# Point defects in crystals that contain silver: calculated change in volume per atom and distance to the site's neighbours

The table lists the change in volume per atom and distance to the site's neighbours of 10 point defects in crystals that contain silver, as calculated with MACE-MPA-0 in MACE.

| crystal | crystal structure | defect | change in volume (%) | mean distance to neighbours (Å) |
|---|---|---|---|---|
| CuAgHgI4 | P222 | Sb-doped, cell of 28 atoms | 2.22 | 3.003 |
| Ag | C2/m | 6.25% Pt | −1.22 | 2.914 |
| Ag3BrCl2 | Immm | Cu-doped, cell of 30 atoms | 2.12 | 2.876 |
| AgPt3 | Cu3Au type | 8.33% Ga | −0.27 | 2.801 |
| Cu2Ag | P-3m1 | In-doped, cell of 27 atoms | 0.82 | 2.784 |
| Al5AgWMo | P4/mmm | Mg-doped, cell of 32 atoms | −0.42 | 2.762 |
| Al4Co2NiAg | Pmmm | 25% Au | 4.94 | 2.623 |
| AgHgAsS3 | Cc | 16.7% Li | −0.61 | 2.522 |
| Ga4Ag4TeSeS6 | P1 | 12.5% Mg | 1.13 | 2.485 |
| SrAgN | P4_2/mmc | O-doped, cell of 24 atoms | 0.14 | 2.121 |

Of all entries, Al4Co2NiAg with 25% Au has the largest change in volume per atom, at 4.94 %, while Ag with 6.25% Pt has the smallest, at −1.22 %. In this set, the distance to the site's neighbours and the change in volume per atom appear to be unrelated.